Calculated values of density and formation energy for 7 crystals that contain silver follow. All runs used PBE in VASP 6.6.1.

```
crystal    structure  density (g/cm³)  formation energy (eV/atom)
K2NiAgF6       Fm-3m              3.9                     -2.0671
LiAgBi2I8       C2/m              5.1                     -0.6692
MgAg            C2/m              5.8                     -0.2063
Ag5Bi            R32             10.3                      0.0581
AgBiI4          Imma              5.4                     -0.5006
In2Ag         P6/mmm              7.7                      0.1354
YAgSi          P-62m              6.2                     -0.6210
```

Crystals with a higher formation energy mostly have a higher density. MgAg runs against this: its formation energy is higher than that of YAgSi (-0.2063 eV/atom against -0.6210 eV/atom), but its density is lower (5.8 g/cm³ against 6.2 g/cm³). The highest density belongs to Ag5Bi, the lowest to K2NiAgF6.

With PBE, volumes usually come out slightly too large and densities slightly too small.